# Calculated band gap, ionisation energy, electron affinity and energy above the bulk for sheets that contain zirconium

Recorded below are the band gap, ionisation energy, electron affinity and energy above the bulk of 17 sheets that contain zirconium. Every value was calculated with rev-vdW-DF2 using VASP.

```
crystal             form  band gap (eV)  ionisation energy (eV)  electron affinity (eV)  energy above the bulk (J/m²)
ZrHf2TiSe8  single layer          0.149                    5.56                    5.41                           0.3
ZrSn2Se6    single layer          0.220                    6.03                    5.81                           0.3
ZrSnS4      single layer          0.240                    6.71                    6.47                           0.3
ZrSe3       single layer          0.333                    5.44                    5.11                           0.3
ZrSe2       single layer          0.427                    5.75                    5.32                           0.3
Zr2Se3S     single layer          0.471                    5.85                    5.37                           0.3
ZrHf2Se6    single layer          0.474                    5.70                    5.22                           0.3
ZrSeS           4 layers          0.506                    5.99                    5.48                           0.3
ZrSn2S6     single layer          0.898                    6.77                    5.88                           0.3
ZrS3            2 layers          1.064                    6.13                    5.06                           0.3
ZrHf4S10        2 layers          1.076                    6.50                    5.42                           0.4
ZrHfS4      single layer          1.101                    6.54                    5.44                           0.3
ZrS2        single layer          1.114                    6.58                    5.46                           0.3
ZrHfSn2S8       2 layers          1.186                    6.77                    5.59                           0.3
ZrNCl       single layer          1.912                    6.85                    4.94                           0.2
ZrPbBr6         3 layers          2.599                    7.05                    4.45                           0.2
ZrSnF6          2 layers          4.127                    6.55                    2.42                           0.5
```

The highest ionisation energy belongs to ZrPbBr6 (7.05 eV) and the lowest to ZrSe3 (5.44 eV). The ionisation energy and the band gap broadly go together: crystals whose ionisation energy is higher mostly have a larger band gap. A departure from this is found for ZrSnS4 and ZrSeS. Although the ionisation energy of ZrSnS4 is higher (6.71 eV versus 5.99 eV), its band gap is smaller (0.240 eV versus 0.506 eV). Another exception is found for ZrSn2Se6 and ZrHf2Se6. The ionisation energy of ZrSn2Se6 (6.03 eV) is higher than that of ZrHf2Se6 (5.70 eV), whereas the band gap of ZrSn2Se6, at 0.220 eV, is smaller than the 0.474 eV obtained for ZrHf2Se6. Averaged over the 7 crystals that contain selenium, the ionisation energy is 5.76 eV, against 6.64 eV for the others. With nearly equal ionisation energy, 6.58 eV for ZrS2 and 6.55 eV for ZrSnF6, the two crystals differ clearly in band gap: 1.114 eV against 4.127 eV.